This table gives the maximum atomic spin moment and gap between filled and empty levels of 11 point defects in crystals that contain vanadium. The figures were calculated, using LDA within CP2K. We take the structures as relaxed with PBEsol, a separate method from the one behind the tabulated values.

```
crystal   crystal structure                                     defect  max. spin moment of an atom (μB)  gap between filled and empty levels (eV)
VGaC2                   R3m         V-on-Ga antisite, cell of 28 atoms                             0.000                                     0.000
Mg2VGaP4                I-4         Ga-on-V antisite, cell of 32 atoms                             0.000                                     0.000
VTl3Se4               I-43m                  P-doped, cell of 32 atoms                             0.351                                     0.000
V3Al3N8                  Pm  N vacancy (site 8 of 8), cell of 27 atoms                             0.501                                     0.000
V2O5                   Pmmn                V vacancy, cell of 27 atoms                             0.583                                     0.242
V3Ga3N8                  Pm                  C-doped, cell of 28 atoms                             0.584                                     0.062
VTlO3                  Pbcm                  H-doped, cell of 40 atoms                             0.907                                     0.429
MgV2O6                 C2/m  O vacancy (2-fold site), cell of 26 atoms                             1.791                                     0.229
K2V2MnO7            P-42_1m                 Zr-doped, cell of 24 atoms                             4.394                                     0.090
V2MnO6                 C2/m           O interstitial, cell of 28 atoms                             4.423                                     0.537
V2Mn2O7                C2/m                  P-doped, cell of 33 atoms                             4.486                                     0.127
```

Although the O interstitial in V2MnO6 and P-doped V2Mn2O7 are almost matched in maximum atomic spin moment (4.423 μB versus 4.486 μB), they are well apart in gap between filled and empty levels (0.537 eV versus 0.127 eV). The maximum atomic spin moment and the gap between filled and empty levels tend to rise together: a larger maximum atomic spin moment mostly goes with a larger gap between filled and empty levels.

The trend does not hold for Zr-doped K2V2MnO7 and the V vacancy in V2O5. Although the maximum atomic spin moment of Zr-doped K2V2MnO7 is larger (4.394 μB against 0.583 μB), its gap between filled and empty levels of 0.090 eV is smaller than the 0.242 eV of the V vacancy in V2O5. Another counter-example is given by P-doped V2Mn2O7 and H-doped VTlO3. Although P-doped V2Mn2O7 has a larger maximum atomic spin moment (4.486 μB, against 0.907 μB for H-doped VTlO3), its gap between filled and empty levels of 0.127 eV is smaller than the 0.429 eV found for H-doped VTlO3. Averaged over the 3 crystals that contain manganese, the maximum atomic spin moment is 4.434 μB. For the remaining crystals it is 0.590 μB.